### Crystals of four elements: minimum direct gap and effective electron mass

Here we give the minimum direct gap and effective electron mass of 9 crystals of four elements. The values come from AM05 calculations in VASP. The crystal structures were relaxed beforehand with PBE. The mean atomic mass is not a calculated result. It follows from the formula.

| crystal | structure | minimum direct gap (eV) | mean atomic mass (u) | electron mass (mₑ) |
|---|---|---|---|---|
| Li3AgB4C4 | P2/m | 0.729 | 18 | 0.28 |
| Cs2YAgF6 | Fm-3m | 3.583 | 58 | 0.56 |
| LiNb2HO6 | R3 | 3.241 | 29 | 1.74 |
| ScAl2In3N6 | P31m | 1.265 | 44 | 0.19 |
| Zr2HfSiO8 | Pmm2 | 1.650 | 43 | 0.41 |
| YSc6InN8 | C2/m | 0.348 | 37 | 0.26 |
| La2Si3N4O3 | P-42_1m | 3.180 | 39 | 1.09 |
| La2YAl3O9 | Cmmm | 3.424 | 39 | 0.53 |
| LaY2ScO6 | R3 | 4.443 | 46 | 0.92 |

The effective electron mass is largest for LiNb2HO6 (1.74 mₑ) and smallest for ScAl2In3N6 (0.19 mₑ). As a rule, the effective electron mass is larger where the minimum direct gap is larger. The rule does not always hold. Compare Cs2YAgF6 and LiNb2HO6: minimum direct gap 3.583 eV and 3.241 eV, effective electron mass 0.56 mₑ and 1.74 mₑ. Here the crystal with the larger minimum direct gap has the smaller effective electron mass, against the trend.

A calculated result does not mean the crystal can be made. Some of the crystals here are known only on paper.